Calculated density and volume per atom of crystals with the rock-salt structure that contain hydrogen

Unnamed-code calculations with LDA supplied the density and volume per atom of the 7 crystals with the rock-salt structure that contain hydrogen tabulated below. Unlike the other columns, the mean atomic mass requires no calculation beyond the formula.

```
crystal	mean atomic mass (u)	density (g/cm³)	volume per atom (Å³)
CsH	67	3.92	28.4
RbH	43	2.96	24.3
TeH	64	7.39	14.5
NaH	12	1.54	12.9
TiH	24	4.70	8.6
LiH	4	0.88	7.5
NiH	30	8.26	6.0
```

CsH shows the largest volume per atom in the table (28.4 Å³), while NiH shows the smallest (6.0 Å³). A higher mean atomic mass goes, on the whole, with a larger volume per atom. Against the trend, NiH combines a higher mean atomic mass than NaH (30 u versus 12 u) with a smaller volume per atom (6.0 Å³ versus 12.9 Å³).